# Computed volume per atom and bulk modulus for crystals that contain platinum

All entries are calculated values: the volume per atom and bulk modulus of 6 crystals that contain platinum, computed with PW91 using SIESTA 5.4.2.

| crystal | volume per atom (Å³) | bulk modulus (GPa) |
|---|---|---|
| Ga2Pt (antifluorite) | 18.306 | 106.73 |
| LaZnPt2 (P4/mmm) | 19.661 | 112.00 |
| Ti2Pt2SiGe (P-4m2) | 17.590 | 168.33 |
| AuPt (P4/mmm) | 16.925 | 178.39 |
| AgPt3 (Cu3Au type) | 16.037 | 196.44 |
| ZnPt3 (Cu3Au type) | 15.192 | 209.96 |

- Volume per atom and bulk modulus are negatively correlated in this set: crystals whose volume per atom is larger mostly have a lower bulk modulus.
- LaZnPt2 and Ga2Pt run counter to this tendency. With 19.661 Å³, LaZnPt2 has a larger volume per atom than Ga2Pt with 18.306 Å³, but a higher bulk modulus: 112.00 GPa compared with 106.73 GPa.
- With 209.96 GPa, ZnPt3 has the highest bulk modulus of all entries, whereas the bulk modulus of Ga2Pt, 106.73 GPa, is the lowest.